## Table of ionisation energy and minimum direct gap for films with (110) faces

The following entries cover 10 films with (110) faces. Their ionisation energy and minimum direct gap are calculated values, obtained with HSE06 in VASP. Structural relaxation had been carried out earlier with PBEsol.

```
crystal         crystal structure                    film  ionisation energy (eV)  minimum direct gap (eV)
HfPtGe(110)          half-Heusler                  10.8 Å                    4.45                    0.496
GeSnTe2(110)               P4/mmm                  12.2 Å                    4.33                    0.847
ZrPtGe(110)          half-Heusler                   8.7 Å                    4.14                    0.353
YbH2(110)                    Pnma                   8.9 Å                    5.46                    3.961
ScPdSb(110)                     –  9 Å, Sb at the surface                    3.89                    0.380
CdCN2(110)                  I-42d                  13.8 Å                    6.68                    3.937
SnSe(110)               rock salt                   8.4 Å                    4.78                    1.150
Pb4TeSe2S(110)               P4mm                  15.4 Å                    4.58                    0.951
CsCl(110)               rock salt                  12.2 Å                    6.44                    5.376
CsI(110)                CsCl type                   9.6 Å                    5.57                    4.310
```

Crystals with a higher ionisation energy tend to have a larger minimum direct gap as well, although the relation is not strict. The tendency does not hold for CdCN2(110) and CsI(110). With an ionisation energy of 6.68 eV, CdCN2(110) exceeds CsI(110) (5.57 eV), while its minimum direct gap of 3.937 eV is smaller than the 4.310 eV of CsI(110).

At one end of the range stands CsCl(110), with a minimum direct gap of 5.376 eV. At the other stands ZrPtGe(110), with 0.353 eV. A mean minimum direct gap of 0.565 eV is found for the 3 crystals that contain germanium, and one of 2.866 eV for the remainder.